Calculated maximum atomic spin moment and maximum gap near the Fermi level of point defects in crystals that contain fluorine

The table covers 9 point defects in crystals that contain fluorine. Each row gives maximum atomic spin moment and maximum gap near the Fermi level as calculated with r2SCAN, using the unnamed code. The geometries are those relaxed with PBEsol, a separate step with another method.

| crystal | crystal structure | defect | max. spin moment of an atom (μB) | max. gap near the Fermi level (eV) |
|---|---|---|---|---|
| Na2AlNiF7 | Imma | Al vacancy, cell of 43 atoms | 1.151 | 1.12 |
| Fe2TeSO8F2 | C2 | O interstitial, cell of 29 atoms | 3.918 | 1.59 |
| CdPtF6 | R-3 | Cd vacancy, cell of 31 atoms | 0.240 | 2.18 |
| CuSnF6 | P-1 | Al-doped, cell of 32 atoms | 0.991 | 2.24 |
| BaInBO3F2 | P-62c | B vacancy, cell of 47 atoms | 0.694 | 2.52 |
| K2TiF6 | P-3m1 | F vacancy, cell of 26 atoms | 0.383 | 5.37 |
| RbKAs2F12 | P-1 | Ge-doped, cell of 32 atoms | 0.154 | 6.08 |
| K2NaAlF6 | Fm-3m | Zn-doped, cell of 40 atoms | 0.284 | 7.25 |
| RbBF4 | Cmcm | Rb vacancy, cell of 35 atoms | 0.094 | 8.56 |

The maximum gap near the Fermi level ranges from 1.12 eV for the Al vacancy in Na2AlNiF7 up to 8.56 eV for the Rb vacancy in RbBF4. As a rule, though not a strict one, a crystal with a larger maximum gap near the Fermi level has a smaller maximum atomic spin moment. Against this tendency, the B vacancy in BaInBO3F2 has a larger maximum gap near the Fermi level than the Cd vacancy in CdPtF6 (2.52 eV against 2.18 eV) and yet a larger maximum atomic spin moment (0.694 μB against 0.240 μB). Averaged over the crystals that contain potassium, 3 in all, the maximum gap near the Fermi level is 6.23 eV. For the rest it is 3.04 eV.